**Table of band gaps for crystals that contain calcium**

Using VASP with HSEsol, the band gaps were computed for 6 crystals that contain calcium. The table below summarises the results. Before these calculations, the structures had been relaxed using HSE06. The mean atomic mass given in the table was not a result of the calculations but followed from the chemical formula.

```
crystal,structure,band gap (eV),mean atomic mass (u)
Ca2HfSe4,I4/mmm,0.4,82
Ca2NiN2,I4/mmm,2.3,33
Ca6SeS5,P-62m,3.5,40
SrCaTi2O6,I-42m,3.6,32
CaTiO3,I4/mcm,3.7,27
CaAl2O4,P2_1/m,6.8,23
```

On the whole, where the mean atomic mass was higher, the band gap was smaller. One exception was Ca6SeS5, whose mean atomic mass of 40 u was higher than the 33 u of Ca2NiN2, while its band gap, 3.5 eV, was larger than that of Ca2NiN2, 2.3 eV. A mean band gap of 4.7 eV was found for the 3 crystals that contain oxygen, against 2.1 eV for the rest.